Gathered in the table are 14 point defects in crystals that contain antimony, together with their change in volume per atom and distance to the site's neighbours as calculated with the chgnet package using CHGNet 0.3.0.

```
crystal       crystal structure                                               defect  change in volume (%)  mean distance to neighbours (Å)
InAlSb2                    P3m1                                               25% Zn                 -3.10                            2.699
GaIn7Sb8                  P-4m2                                             12.5% Ge                 -2.82                            2.611
InSb                     Cmc2_1  12.5% Ti, +3.6% biaxial strain in the (11-20) plane                 -1.76                            2.646
Al3InSb2As2                  C2                           Si-doped, cell of 32 atoms                 -1.42                            2.498
Al4Ga2Sb3As3                 Cm                                             11.1% Se                 -1.22                            2.623
ScNiSb             half-Heusler                           Co-doped, cell of 48 atoms                  0.00                            2.638
Al3Sb2As                   P3m1                           Te-doped, cell of 36 atoms                  0.30                            2.783
Ga3Sb2As                  I-4m2                                               20% Se                  0.43                            2.653
AlGaSbP                    P3m1                                             11.1% Cd                  0.62                            2.706
AlGa4InSb6                 P3m1                           Cd-doped, cell of 36 atoms                  0.68                            2.811
PtSb2                      Pa-3                                             6.25% Bi                  0.81                            2.858
In6Sb5P                   P-3m1                                               20% Sn                  1.42                            3.140
Ga2InSbAs2                 P3m1                                               25% Cd                  2.54                            2.819
Ga5Sb2As2P                 Imm2                                               10% Pb                  3.36                            2.935
```

At one end of the range of distances to the site's neighbours stands In6Sb5P with 20% Sn with 3.140 Å, at the other Si-doped Al3InSb2As2 with 2.498 Å. The data suggest that the distance to the site's neighbours is generally larger in crystals whose change in volume per atom is larger.

One pair that goes against it is Al4Ga2Sb3As3 with 11.1% Se and InAlSb2 with 25% Zn. Although Al4Ga2Sb3As3 with 11.1% Se has the larger change in volume per atom, -1.22 % compared with -3.10 %, its distance to the site's neighbours of 2.623 Å is smaller than the 2.699 Å of InAlSb2 with 25% Zn. Averaged over the 3 crystals that contain phosphorus, the distance to the site's neighbours is 2.927 Å, while the other crystals average 2.694 Å.